We calculate the volume per atom, formation energy and density of 8 crystals of four elements with r2SCAN, using VASP 6.6.1, and collect the results in the table below.

\begin{tabular}{lrrrr}
\hline
crystal & structure & volume per atom (Å³) & formation energy (eV/atom) & density (g/cm³) \\
\hline
Al2GaIn5S8 & C2 & 23.626 & -0.772 & 4.19 \\
ZrTiGe2O6 & P4mm & 13.135 & -2.384 & 4.81 \\
InAgTeSe & Pc & 31.002 & -0.437 & 5.75 \\
ZrHfZn2O6 & Fm-3m & 13.373 & -2.185 & 6.16 \\
HfSi2GeO8 & Pmmm & 9.457 & -2.689 & 6.37 \\
TaNb3As2P2 & Cm & 16.701 & -0.911 & 8.35 \\
W2Mo2Si5Ge3 & Pm & 14.022 & -0.217 & 9.06 \\
CoPt6IrSi8 & Cm & 14.505 & -0.692 & 11.78 \\
\hline
\end{tabular}

As the volume per atom rises, the formation energy tends to rise too. The tendency breaks for Al2GaIn5S8 and W2Mo2Si5Ge3. With 23.626 Å³ against 14.022 Å³, the volume per atom of Al2GaIn5S8 is larger, yet its formation energy (−0.772 eV/atom) is lower than that of W2Mo2Si5Ge3 (−0.217 eV/atom). The volume per atom ranges from 9.457 Å³ for HfSi2GeO8 up to 31.002 Å³ for InAgTeSe.